Table of band gap, mean nearest-neighbour distance and density for crystals of four elements

For 7 crystals of four elements, the table gives the band gap, mean nearest-neighbour distance and density as calculated with r2SCANh. The calculations were run in the unnamed plane-wave code. The mean atomic mass in the table is not a result of the calculations. It follows directly from the chemical formula.

```
crystal             band gap (eV)  mean atomic mass (u)  mean nearest-neighbour distance (Å)  density (g/cm³)
TaCuAg2Te4 (P-42m)            1.9                   121                               2.6369             6.49
InBi2BrO4 (P4/mmm)            2.6                    85                               2.3800             8.39
InSb2BrO4 (P4/mmm)            1.9                    63                               2.3160             6.65
AlB2SbAs2 (P3m1)              1.0                    53                               2.2064             4.88
ScGa2InS6 (Imm2)              1.1                    49                               2.3972             3.81
ScGa2InO6 (Imm2)              3.9                    40                               1.9708             5.87
AlB2SbP2 (P3m1)               1.1                    39                               2.1263             3.85
```

Looking at the mean nearest-neighbour distance column, TaCuAg2Te4 comes out on top with 2.6369 Å and ScGa2InO6 at the bottom with 1.9708 Å. The mean nearest-neighbour distance mostly follows the mean atomic mass, so that a higher mean atomic mass tends to come with a larger mean nearest-neighbour distance. This does not hold for InSb2BrO4 and ScGa2InS6. Although InSb2BrO4 has the higher mean atomic mass of the two (63 u against 49 u), its mean nearest-neighbour distance is smaller, at 2.3160 Å against 2.3972 Å.